## Table of effective hole mass, density and effective electron mass for crystals that contain caesium

The table lists effective hole mass, density and effective electron mass for 14 crystals that contain caesium. All values were calculated with HSE06 in VASP.

```
crystal	hole mass (mₑ)	density (g/cm³)	electron mass (mₑ)
Cs2AgBiCl6 (Fm-3m)	0.5	4.090	0.37
Cs2Pb2O3 (R-3m)	0.3	6.218	0.35
CsZnAs (P-6m2)	0.2	4.882	0.10
CsNa2Bi (Heusler)	0.1	4.701	0.05
CsNa2As (Heusler)	0.3	3.659	0.11
CsZnSb (P-6m2)	0.2	4.793	0.09
CsZnP (P-6m2)	0.3	4.429	0.21
Cs3RbPb4Br12 (Im-3m)	0.2	4.464	0.22
Cs2Ge2O3 (R-3m)	0.3	4.516	0.30
CsRb3Pb4Br12 (Im-3m)	0.2	4.299	0.22
Cs2Sn2O3 (R-3m)	0.3	4.915	0.33
CsRbPb2Br6 (P4/mmm)	0.2	4.381	0.22
CsNa2Sb (Heusler)	0.3	3.802	0.29
CsPbBr3 (cubic perovskite)	0.2	4.543	0.22
```

At 0.37 mₑ, Cs2AgBiCl6 has the largest effective electron mass in the table. At the other end stands CsNa2Bi, with 0.05 mₑ. The effective electron mass and the effective hole mass tend to rise together in this table. The tendency fails for Cs3RbPb4Br12 and CsNa2As. The effective electron mass is 0.22 mₑ for Cs3RbPb4Br12 and 0.11 mₑ for CsNa2As. The effective hole mass is 0.2 mₑ for Cs3RbPb4Br12 and 0.3 mₑ for CsNa2As, so that of Cs3RbPb4Br12 is smaller. One element moves down its group in CsZnP 0.21 mₑ, CsZnAs 0.10 mₑ, CsZnSb 0.09 mₑ. The effective electron mass declines at every step.